### Results for crystals that contain sulfur: minimum direct gaps

This table collects the minimum direct gaps of 10 crystals that contain sulfur. The values come from RS-DDH calculations carried out in VASP. The crystal structures were relaxed beforehand with r2SCAN. Mean atomic masses are taken from the formulas, not from the calculations.

\begin{tabular}{lrrr}
\hline
crystal & structure & minimum direct gap (eV) & mean atomic mass (u) \\
\hline
Be2SeS & I-42d & 3.941 & 32 \\
GaS & Pnnm & 3.096 & 51 \\
MgCdSeS & Pmm2 & 2.867 & 62 \\
BeCdSeS & Pmm2 & 2.614 & 58 \\
MgCu2SiSe2S2 & Fmm2 & 2.447 & 50 \\
Zn3TeS2 & I-4m2 & 2.157 & 65 \\
HfS2 & Pca2\_1 & 2.039 & 81 \\
ZnCdSeS & Pmm2 & 1.971 & 72 \\
Cd3HgS4 & P3m1 & 1.669 & 83 \\
Cd3TeS2 & I-4m2 & 1.316 & 88 \\
\hline
\end{tabular}

The minimum direct gap ranges from 1.316 eV for Cd3TeS2 to 3.941 eV for Be2SeS. A larger minimum direct gap generally goes with a lower mean atomic mass. Compare MgCdSeS and MgCu2SiSe2S2. The minimum direct gap is larger for MgCdSeS (2.867 eV) than for MgCu2SiSe2S2 (2.447 eV), while the mean atomic mass is higher for MgCdSeS (62 u) than for MgCu2SiSe2S2 (50 u).